Below are 6 crystals of space group P2_13 that contain nickel. For each, the minimum optical phonon frequency and lattice parameter a were calculated with PET-OMAD-S, using UPET 0.3.1.

```
crystal,min. optical phonon at Γ (cm⁻¹),a (Å)
AlNi,159.9,4.58
NiSi,116.9,4.47
NiAsS,110.7,5.62
NiAsSe,96.6,5.78
NiSbS,88.9,5.86
NiBiSe,62.1,6.15
```

At the top of the range lies NiBiSe, with a lattice parameter a of 6.15 Å. At the bottom lies NiSi, with 4.47 Å. The minimum optical phonon frequency and the lattice parameter a tend to move in opposite directions. Where the minimum optical phonon frequency is higher, the lattice parameter a is mostly smaller. AlNi is an exception. Its minimum optical phonon frequency is higher than that of NiSi (159.9 cm⁻¹ against 116.9 cm⁻¹). Yet its lattice parameter a, 4.58 Å, is larger than that of NiSi, 4.47 Å.